Calculated lattice parameter a, formation energy and density for crystals of space group P6_3/mmc that contain carbon

Using VASP 6.6.1 with LDA, the lattice parameter a, formation energy and density were calculated for 6 crystals of space group P6_3/mmc that contain carbon, and the results are collected in the table below.

| crystal | a (Å) | formation energy (eV/atom) | density (g/cm³) |
|---|---|---|---|
| HfNb2C | 3.10 | -0.29 | 10.04 |
| ZrNb2C | 3.10 | -0.28 | 7.59 |
| Cr2GeC | 2.88 | -0.17 | 7.40 |
| Cr2GaC | 2.81 | -0.21 | 7.36 |
| TiNb2C | 3.06 | -0.25 | 7.01 |
| Cr2AlC | 2.79 | -0.24 | 5.63 |

- A mean lattice parameter a of 3.09 Å is found for the 3 crystals that contain niobium, while the other crystals have a mean of 2.83 Å.
- There is a general tendency for the density and the lattice parameter a to rise together, so a higher density usually comes with a larger lattice parameter a.
- Cr2GeC departs from this tendency: its density is higher than that of TiNb2C (7.40 g/cm³ against 7.01 g/cm³), yet its lattice parameter a is smaller (2.88 Å against 3.06 Å).

Volumes calculated with LDA tend to be slightly smaller than measured, which makes the densities slightly too high.